For 11 elemental crystals, we worked out the density and volume per atom. The method was PBE, and the program was the unnamed code. The table shows the values.

```
crystal  structure  density (g/cm³)  volume per atom (Å³)
Tl         diamond             7.53                  45.1
Y            P-3m1             4.45                  33.2
Sb          P4/mbm             6.17                  32.8
In            R-3m             6.69                  28.5
Cl            Pnma             2.07                  28.4
Si            Pnnm             2.01                  23.2
Hf          I4/mmm            13.14                  22.6
Ge             R-3             5.58                  21.6
Li          P4/mbm             0.55                  20.9
P         P4_2/mmc             2.90                  17.8
Os             bcc            21.36                  14.8
```

The density is highest for Os, at 21.36 g/cm³. It is lowest for Li, at 0.55 g/cm³. The density does not tell us much about the volume per atom in this table. There is no clear pattern. The density follows from two numbers. These are the mean atomic mass in u and the volume per atom in Å³. Their ratio times 1.6605 gives the density in g/cm³.